Computed maximum atomic spin moments of crystals that contain cobalt

For 6 crystals that contain cobalt, the table gives the maximum atomic spin moments that VASP 6.6.1 yields at the MGGAC level. The structures come from a prior relaxation with r2SCAN. Unlike the other columns, the mean atomic mass depends only on the formula.

<table>
<tr><th>crystal</th><th>structure</th><th>mean atomic mass (u)</th><th>max. spin moment of an atom (μB)</th></tr>
<tr><td>Ga2CoIr</td><td>P4/mmm</td><td>97.65</td><td>1.19</td></tr>
<tr><td>Co6NiPt</td><td>Pmm2</td><td>75.92</td><td>1.96</td></tr>
<tr><td>Co6NiPd</td><td>Pmm2</td><td>64.84</td><td>1.96</td></tr>
<tr><td>Co6NiRh</td><td>Pmm2</td><td>64.40</td><td>1.95</td></tr>
<tr><td>Co6NiRu</td><td>Pmm2</td><td>64.17</td><td>1.96</td></tr>
<tr><td>V2CoNi2Si4</td><td>P3m1</td><td>43.39</td><td>0.86</td></tr>
</table>

Across the table, the maximum atomic spin moment gives no clear guide to the mean atomic mass.